**Substitution energy and maximum gap near the Fermi level for a set of boron-doped crystals**

Calculated substitution energy and maximum gap near the Fermi level are given for 9 boron-doped crystals. The calculations used PBEsol and were run in Quantum ESPRESSO.

\begin{tabular}{lrrrr}
\hline
crystal & crystal structure & defect & substitution energy (eV) & max. gap near the Fermi level (eV) \\
\hline
SiO2 & P4\_12\_12 & B-doped, cell of 24 atoms & 4.075 & 5.42 \\
CaSiO3 & P-1 & B-doped, cell of 30 atoms & 3.800 & 4.41 \\
TlAgGeF6 & F-43m & B-doped, cell of 36 atoms & 3.264 & 3.34 \\
Si5GeC6 & P3m1 & B-doped, cell of 48 atoms & 1.989 & 1.26 \\
Sc2AlN3 & Cmc2\_1 & B-doped, cell of 36 atoms & 1.958 & 1.03 \\
SiC & Cmc2\_1 & B-doped, +2\% biaxial strain in the (11-20) plane, cell of 32 atoms & 1.856 & 1.21 \\
Si3Ge5 & R3m & B-doped, cell of 32 atoms & 0.926 & 0.33 \\
SiGe & I-4m2 & B-doped, cell of 30 atoms & 0.822 & 0.28 \\
Ge3N4 & I-43d & B-doped, cell of 28 atoms & 0.178 & 1.87 \\
\hline
\end{tabular}

A larger maximum gap near the Fermi level mostly goes with a higher substitution energy in this set. A counterexample is B-doped Ge3N4 against B-doped Sc2AlN3: its maximum gap near the Fermi level is larger (1.87 eV against 1.03 eV), but its substitution energy of 0.178 eV is lower than the 1.958 eV of B-doped Sc2AlN3. A mean substitution energy of 1.436 eV is found for the 5 crystals that contain germanium, and one of 2.922 eV for the rest.

The defects carry no charge, and the atoms added or removed are exchanged with the pure elements.